Density, mean nearest-neighbour distance and minimum direct gap of crystals of two elements

Listed below are 10 crystals of two elements together with their density, mean nearest-neighbour distance and minimum direct gap. These quantities were computed at the TM level, and VASP was used for all calculations.

| crystal | density (g/cm³) | mean nearest-neighbour distance (Å) | minimum direct gap (eV) |
|---|---|---|---|
| Na2Se (Pn-3m) | 1.72 | 2.6943 | 1.441 |
| AlP (P4_2/mnm) | 2.27 | 2.3451 | 1.889 |
| BP (R-3m) | 3.01 | 1.8554 | 2.450 |
| MgF2 (rutile) | 3.21 | 1.9705 | 7.050 |
| GeS2 (I-42d) | 3.31 | 2.2263 | 2.950 |
| BN (zinc blende) | 3.51 | 1.5626 | 9.128 |
| Mg3Sb2 (P-3m1) | 4.13 | 2.8665 | 1.324 |
| GeO2 (P3_121) | 4.41 | 1.7615 | 3.561 |
| ZnTe (zinc blende) | 5.77 | 2.6230 | 1.614 |
| GeO2 (Pbcn) | 6.25 | 1.8769 | 2.098 |

On the whole, crystals with a larger mean nearest-neighbour distance are found to have a smaller minimum direct gap. This tendency does not hold for MgF2 and BP. Although MgF2 has the larger mean nearest-neighbour distance of the two (1.9705 Å against 1.8554 Å), its minimum direct gap, 7.050 eV, is larger than that of BP, 2.450 eV. The largest mean nearest-neighbour distance in the table is found for Mg3Sb2 (2.8665 Å), and the smallest for BN (1.5626 Å).